Here are calculated values for 9 crystals of three elements, covering volume per atom and minimum direct gap, obtained with rMS-RPBEl using VASP.

```
crystal   structure  volume per atom (Å³)  minimum direct gap (eV)
PbTiO3          R3m                  12.8                     2.53
MgHgS2         P3m1                  25.0                     0.99
Ga2BP3         Imm2                  17.3                     1.47
PbTiO3         P4mm                  14.0                     3.02
MgCdS2         P3m1                  24.8                     2.36
AlBN2          P3m1                   8.4                     5.19
Ca2SiO4      I4/mmm                  11.0                     5.61
Zn5CdTe6       P31m                  30.0                     1.24
HfPbO3          R3m                  14.5                     3.20
```

The volume per atom and the minimum direct gap broadly run against each other here: where the first is larger, the second is usually smaller. The trend breaks for HfPbO3 relative to PbTiO3 (R3m), where a larger volume per atom (14.5 Å³ rather than 12.8 Å³) comes with a minimum direct gap that is larger, namely 3.20 eV rather than 2.53 eV.